Using PBE in VASP, we computed the formation energy, mean nearest-neighbour distance and Fermi velocity of 7 crystals that contain zirconium. The table summarizes what came out. The mean atomic mass follows from the formula, so it does not depend on the method used.

```
crystal,structure,formation energy (eV/atom),mean nearest-neighbour distance (Å),mean atomic mass (u),mean Fermi velocity (×10⁵ m/s)
ZrTaAl2,P4/mmm,-0.30,2.94,82,5.32
Zr3Al,Cu3Au type,-0.30,3.10,75,3.21
ZrTaSi2,Amm2,-0.38,2.65,82,4.94
ZrWC2,R-3m,-0.47,2.24,75,5.92
ZrTaC,P3m1,-0.57,2.24,95,2.75
ZrRuPBr,Pmm2,-0.68,2.62,76,4.81
ZrTiN2,P-3m1,-1.42,2.21,42,3.63
```

The mean nearest-neighbour distance spans a range from 2.21 Å for ZrTiN2 up to 3.10 Å for Zr3Al. The table shows a positive tendency between formation energy and mean nearest-neighbour distance. A higher formation energy mostly comes with a larger mean nearest-neighbour distance. A counterexample: ZrWC2 (formation energy -0.47 eV/atom, mean nearest-neighbour distance 2.24 Å) and ZrRuPBr (formation energy -0.68 eV/atom, mean nearest-neighbour distance 2.62 Å). The formation energy of ZrWC2 is higher, yet its mean nearest-neighbour distance is smaller.